The table lists the formation energy, density of states near the Fermi level and mean nearest-neighbour distance of 7 crystals that contain titanium, calculated with HSE06 in the unnamed plane-wave code.

```json
[
  {"crystal": "Ti2Pb2O5 (P4/mmm)", "formation energy (eV/atom)": -2.07, "DOS within 0.2 eV of the Fermi level (states/eV per atom)": 0.2, "mean nearest-neighbour distance (Å)": 2.128},
  {"crystal": "Ti3SbO2 (P-3m1)", "formation energy (eV/atom)": -1.56, "DOS within 0.2 eV of the Fermi level (states/eV per atom)": 0.5, "mean nearest-neighbour distance (Å)": 2.252},
  {"crystal": "TiMo2N (P4/nmm)", "formation energy (eV/atom)": -0.82, "DOS within 0.2 eV of the Fermi level (states/eV per atom)": 0.4, "mean nearest-neighbour distance (Å)": 2.183},
  {"crystal": "Ti2Pd3WGe3 (Amm2)", "formation energy (eV/atom)": -0.51, "DOS within 0.2 eV of the Fermi level (states/eV per atom)": 0.5, "mean nearest-neighbour distance (Å)": 2.528},
  {"crystal": "TiAl5Cu (P4/mmm)", "formation energy (eV/atom)": -0.23, "DOS within 0.2 eV of the Fermi level (states/eV per atom)": 0.4, "mean nearest-neighbour distance (Å)": 2.566},
  {"crystal": "Ti3Zn2W (P4/mmm)", "formation energy (eV/atom)": -0.13, "DOS within 0.2 eV of the Fermi level (states/eV per atom)": 0.6, "mean nearest-neighbour distance (Å)": 2.720},
  {"crystal": "TiMo3 (Fm-3m)", "formation energy (eV/atom)": -0.07, "DOS within 0.2 eV of the Fermi level (states/eV per atom)": 0.7, "mean nearest-neighbour distance (Å)": 2.709}
]
```

- A higher formation energy generally goes with a larger mean nearest-neighbour distance in this set.
- The tendency does not hold for TiMo2N relative to Ti3SbO2: with -0.82 eV/atom against -1.56 eV/atom, TiMo2N has the higher formation energy, but its mean nearest-neighbour distance of 2.183 Å is smaller than that of Ti3SbO2, 2.252 Å.
- The smallest mean nearest-neighbour distance in the table is that of Ti2Pb2O5 (2.128 Å), and the largest mean nearest-neighbour distance is that of Ti3Zn2W (2.720 Å).